The table below lists the electron affinity, ionisation energy and minimum direct gap of 10 films that contain mercury, all calculated with HSE06@PBE in GPAW. We did not relax the structures with the same method: that step had already been done with PBEsol.

| crystal | crystal structure | film | electron affinity (eV) | ionisation energy (eV) | minimum direct gap (eV) |
|---|---|---|---|---|---|
| Hg3SeS2(110) | – | 12 Å, Se at the surface | 4.763 | 5.8 | 1.03 |
| HgTe(10-10) | P3_121 | 14.3 Å | 4.358 | 5.2 | 0.82 |
| ZnHgSeS(11-20) | R3m | 8.1 Å | 4.225 | 6.3 | 2.11 |
| MgZnHgS3(11-20) | P3m1 | 7.9 Å | 3.868 | 6.7 | 2.86 |
| Cd2HgSe2S(100) | Imm2 | 4.3 Å | 3.788 | 6.2 | 2.39 |
| MgZnHgTe3(11-20) | P3m1 | 9.0 Å | 3.555 | 5.8 | 2.20 |
| Zn2HgSeS2(100) | Imm2 | 3.9 Å | 3.461 | 6.5 | 3.03 |
| ZnCdHgTe3(100) | Imm2 | 4.5 Å | 3.216 | 5.5 | 2.33 |
| KHgSe(001) | – | 7 Å, K at the surface | 2.110 | 3.6 | 1.75 |
| Na4HgP2(11-20) | R-3m | 5.0 Å | 2.000 | 3.3 | 1.63 |

Crystals with a larger minimum direct gap mostly have a higher ionisation energy as well. ZnCdHgTe3(100) and ZnHgSeS(11-20) go against the tendency. Although the minimum direct gap of ZnCdHgTe3(100) is larger (2.33 eV versus 2.11 eV), its ionisation energy is lower than that of ZnHgSeS(11-20) (5.5 eV versus 6.3 eV). The same kind of exception appears with KHgSe(001) and Hg3SeS2(110). Here KHgSe(001) is the one with the larger minimum direct gap, 1.75 eV as opposed to 1.03 eV, yet the ionisation energy of KHgSe(001), 3.6 eV, is lower than the 5.8 eV found for Hg3SeS2(110). The mean ionisation energy is 6.3 eV for the 5 crystals that contain sulfur and 4.7 eV for all the others.